Calculations with LDA, performed in VASP 6.6.1, provide the distance to the site's neighbours, substitution energy and maximum gap near the Fermi level of 16 phosphorus-doped crystals, which are shown in the table.

```
crystal  crystal structure                                                             defect  mean distance to neighbours (Å)  substitution energy (eV)  max. gap near the Fermi level (eV)
HfSiC2                 R3m                                          P-doped, cell of 28 atoms                             2.35                    -0.917                                0.97
Al2CS                  R3m  P-doped, −2% biaxial strain in the (0001) plane, cell of 28 atoms                             2.29                    -0.624                                0.67
GaAs              wurtzite                                          P-doped, cell of 36 atoms                             2.36                    -0.155                                0.58
Si7Ge                  R3m                                          P-doped, cell of 32 atoms                             2.33                     0.100                                0.32
Si2Ge                 P3m1                                          P-doped, cell of 36 atoms                             2.32                     0.267                                0.37
TiSi3C4               P3m1                                          P-doped, cell of 32 atoms                             2.25                     0.574                                0.98
ZnCdSeS               P3m1                                          P-doped, cell of 32 atoms                             2.33                     1.711                                0.83
GaInO3                 R3c                                          P-doped, cell of 40 atoms                             2.06                     2.216                                1.17
Sn4SeS7                R3m                                          P-doped, cell of 24 atoms                             2.57                     2.238                                0.34
Zn4SeS3               P3m1                                          P-doped, cell of 32 atoms                             2.28                     2.348                                1.62
ZrBrN                    –                                   P-doped, sheet, cell of 24 atoms                             2.49                     3.554                                1.17
AlB5N6                  Cm                                          P-doped, cell of 48 atoms                             1.83                     4.923                                3.90
Na4Br2O             I4/mmm                                          P-doped, cell of 35 atoms                             2.57                     6.185                                1.28
C                  diamond                                          P-doped, cell of 54 atoms                             1.69                     6.435                                3.74
BN                wurtzite                                          P-doped, cell of 36 atoms                             1.78                     7.116                                3.98
SrCaO2                R-3m                                          P-doped, cell of 28 atoms                             2.70                     7.344                                1.68
```

In this set, P-doped BN stands at the top in maximum gap near the Fermi level, with 3.98 eV, and P-doped Si7Ge at the bottom, with 0.32 eV. In general, the substitution energy is higher where the maximum gap near the Fermi level is larger, with some exceptions. Not every pair follows this rule. With 0.97 eV against 0.34 eV, P-doped HfSiC2 has a larger maximum gap near the Fermi level than P-doped Sn4SeS7, but its substitution energy is lower: -0.917 eV compared with 2.238 eV. The 3 crystals that contain nitrogen have a mean maximum gap near the Fermi level of 3.02 eV, compared with 1.12 eV for the others.